# Table of electron affinity, ionisation energy and band gap for films that contain tin

We consider 14 films that contain tin. For each of them, electron affinity, ionisation energy and band gap were calculated with HSE06@PBE, using GPAW. All crystal structures had been optimized with r2SCAN before the calculations.

| crystal | crystal structure | film | electron affinity (eV) | ionisation energy (eV) | band gap (eV) |
|---|---|---|---|---|---|
| BaSnS2(010) | P2_1/c | 18.7 Å | 1.777 | 4.3 | 2.524 |
| SrSnS2(010) | P2_1/c | 11.7 Å | 1.995 | 4.2 | 2.248 |
| Mg2SnS3(10-10) | P-3m1 | 16.4 Å | 2.925 | 4.4 | 1.465 |
| SnPbTeSe(11-20) | R3m | 4.4 Å | 3.337 | 5.0 | 1.617 |
| SnPb2Te2Se(11-20) | P-3m1 | 8.9 Å | 3.645 | 4.8 | 1.169 |
| Si3Sn(010) | Fmm2 | 14.5 Å, H-capped | 3.649 | 4.7 | 1.002 |
| GeSnTe2(010) | Cm | 8.6 Å | 3.832 | 4.9 | 1.087 |
| SnSeS(110) | Imma | 5.3 Å | 4.487 | 6.3 | 1.857 |
| PtSnSe(001) | P2_13 | 9.5 Å | 4.627 | 5.6 | 0.943 |
| Rb2SnBr6(111) | Fm-3m | 18.4 Å | 4.670 | 7.1 | 2.466 |
| SnSiO4(010) | Cmmm | 9.7 Å | 5.098 | 8.3 | 3.195 |
| Ge2SnN4(010) | P2_1/m | 6.4 Å | 5.101 | 6.8 | 1.690 |
| Ge2SnO6(001) | C2/c | 7.9 Å | 5.875 | 8.5 | 2.667 |
| SnO2(110) | rutile | 6.8 Å | 6.394 | 9.1 | 2.720 |

The highest ionisation energy in the table belongs to SnO2(110), at 9.1 eV. The lowest belongs to SrSnS2(010), at 4.2 eV. Compare any two crystals in the table. In most cases, the one with the higher ionisation energy also has the larger electron affinity. SnPbTeSe(11-20) and Si3Sn(010) run against this tendency. Although SnPbTeSe(11-20) has the higher ionisation energy (5.0 eV, compared with 4.7 eV for Si3Sn(010)), its electron affinity of 3.337 eV is smaller than the 3.649 eV of Si3Sn(010).